## Gap between filled and empty levels, outward shift of the neighbours and maximum shift of a host atom across point defects in crystals that contain sulfur

Below are 13 point defects in crystals that contain sulfur. For each one, the table shows the gap between filled and empty levels, outward shift of the neighbours and maximum shift of a host atom that come out of our PBE calculations in GPAW.

```
crystal     crystal structure                                                      defect  gap between filled and empty levels (eV)  mean outward shift of neighbours (Å)  max. shift of a host atom (Å)
CdPb2SeS2                P3m1  Se-on-S antisite (next to 3 Cd and 3 Pb), cell of 24 atoms                                       0.6                                   0.0                           0.07
Zn2SeS                  P-4m2                          Se-on-S antisite, cell of 32 atoms                                       1.5                                   0.1                           0.09
Ge2SeS                      –                   S-on-Se antisite, sheet, cell of 32 atoms                                       1.4                                  -0.1                           0.10
WMoS4                       –                   S-on-Mo antisite, sheet, cell of 36 atoms                                       0.4                                   0.1                           0.11
WSeS                        –           Se vacancy (site 3 of 3), sheet, cell of 26 atoms                                       1.2                                   0.0                           0.11
LiNbS2               P6_3/mmc                                Nb vacancy, cell of 31 atoms                                       0.0                                   0.0                           0.11
PbS                 rock salt                          Pb-on-S antisite, cell of 32 atoms                                       0.0                                   0.1                           0.13
CdZnS2                  P-4m2                         Zn-on-Cd antisite, cell of 32 atoms                                       1.4                                  -0.2                           0.15
AgBiS2                   R-3m                         Ag-on-Bi antisite, cell of 28 atoms                                       0.0                                   0.0                           0.37
As4Se3S3                    –            S vacancy (site 2 of 3), sheet, cell of 29 atoms                                       0.7                                  -0.1                           0.44
Sn4SeS7                   R3m                   S vacancy (site 3 of 3), cell of 23 atoms                                       0.1                                   0.1                           0.61
K2Pt4Se3S3                 Cm                  Pt vacancy (site 3 of 3), cell of 23 atoms                                       0.1                                   0.2                           0.63
Zn3CdS4                  P3m1                   S vacancy (site 2 of 4), cell of 31 atoms                                       1.5                                  -0.1                           0.66
```

The S vacancy in Zn3CdS4 has the largest maximum shift of a host atom in the table, 0.66 Å, and the Se-on-S antisite in CdPb2SeS2 has the smallest, 0.07 Å. If we plot maximum shift of a host atom against gap between filled and empty levels for these crystals, we get no clear pattern.